We calculate the minimum direct gap and surface energy of 8 films with (110) faces. We use PBE and run the calculations in GPAW with local orbitals. The table below shows the results.

\begin{tabular}{lrrrr}
\hline
crystal & crystal structure & film & minimum direct gap (eV) & surface energy (J/m²) \\
\hline
SiGeO4(110) & I4\_1md & 8.7 Å & 2.65 & 0.94 \\
ScPO4(110) & I4\_1/amd & 7.1 Å & 3.86 & 0.79 \\
CuInS2(110) & I-42d & 9.9 Å & 0.59 & 0.49 \\
GaSb(110) & zinc blende & 8.8 Å & 0.92 & 0.47 \\
In2Se3(110) & Imm2 & 11.6 Å & 1.31 & 0.33 \\
ZnTe(110) & zinc blende & 13.1 Å & 1.59 & 0.32 \\
LiI(110) & rock salt & 10.6 Å & 3.55 & 0.25 \\
HgSe(110) & zinc blende & 6.7 Å & 0.71 & 0.21 \\
\hline
\end{tabular}

Compare the surface energy with the minimum direct gap. No clear trend links them in this set. The surface energy of SiGeO4(110) is 0.94 J/m². This is the highest value here. The lowest value belongs to HgSe(110), at 0.21 J/m².